The table lists the densities of states near the Fermi level of 9 crystals that contain carbon, calculated with WC in SIESTA 5.4.2. Before these calculations, each structure was relaxed with r2SCAN. Mean atomic mass is taken from the formula, not from the calculations.

| crystal | structure | mean atomic mass (u) | DOS within 0.2 eV of the Fermi level (states/eV per atom) |
|---|---|---|---|
| Zr2AlC | P6_3/mmc | 55 | 0.345 |
| Ta3NbC4 | C2/m | 85 | 0.341 |
| LiC6 | P6/mmm | 11 | 0.161 |
| Zr3NbC4 | R-3m | 52 | 0.274 |
| Ta2NbCN2 | Pm | 82 | 0.225 |
| Nb2AsC | P6_3/mmc | 68 | 0.354 |
| Ta2VCN2 | Pm | 75 | 0.279 |
| LuB2C2 | P4/mbm | 44 | 0.160 |
| Ti3CN2 | Immm | 31 | 0.360 |

LuB2C2 sits at the bottom in density of states near the Fermi level with 0.160 states/eV per atom. Ti3CN2 sits at the top with 0.360 states/eV per atom. In this set, the density of states near the Fermi level is no guide to the mean atomic mass. LiC6 (0.161 states/eV per atom) and LuB2C2 (0.160 states/eV per atom) match in density of states near the Fermi level. Their mean atomic mass differs: 11 u for LiC6, 44 u for LuB2C2.